## Crystals that contain boron: calculated bulk modulus, mean nearest-neighbour distance, shear modulus and minimum optical phonon frequency

For 15 crystals that contain boron, the table lists the bulk modulus, mean nearest-neighbour distance, shear modulus and minimum optical phonon frequency as computed with PBEsol. I ran all calculations in the unnamed plane-wave code.

```
crystal	bulk modulus (GPa)	mean nearest-neighbour distance (Å)	shear modulus (GPa)	min. optical phonon at Γ (cm⁻¹)
BN (wurtzite)	386	1.56	388.86	468.64
MnFeB2 (Pmn2_1)	300	1.96	176.10	231.93
B4PN3 (P3m1)	260	1.61	236.69	216.63
ThB2C (R-3m)	192	1.77	129.49	98.84
ThVB4 (Cmmm)	225	2.02	193.34	139.16
ThMoB4 (Cmmm)	235	2.05	197.18	131.00
MoB4 (Immm)	292	1.86	252.16	329.86
Al2GaB3As6 (P3m1)	91	2.19	56.94	42.74
In5BP6 (Cm)	75	2.30	38.48	58.17
AlInBP3 (Cm)	95	2.14	53.89	87.57
TaVB4 (Pmma)	306	1.94	229.91	128.60
Mg2Ni3B (R-3m)	153	2.31	83.39	125.55
InBAsP (Pmm2)	90	2.20	41.44	73.17
Li2InBS4 (I-4)	51	2.12	23.32	106.24
AlB2Sb2As (P3m1)	89	2.23	61.96	67.97
```

BN shows the highest minimum optical phonon frequency in the table, 468.64 cm⁻¹, while Al2GaB3As6 shows the lowest, 42.74 cm⁻¹. As a rule, though not without exceptions, the crystals with a higher minimum optical phonon frequency are also those whose bulk modulus is higher.

Compare Li2InBS4 and Al2GaB3As6. The minimum optical phonon frequency of Li2InBS4 is higher (106.24 cm⁻¹ against 42.74 cm⁻¹), but its bulk modulus is lower (51 GPa against 91 GPa), contrary to the tendency. The tendency fails as well for B4PN3 against TaVB4: the minimum optical phonon frequency is higher for B4PN3 (216.63 cm⁻¹ vs. 128.60 cm⁻¹), but the bulk modulus of B4PN3 is lower (260 GPa vs. 306 GPa). I find a mean minimum optical phonon frequency of 61.29 cm⁻¹ for the 3 crystals that contain arsenic, and of 176.85 cm⁻¹ for all others.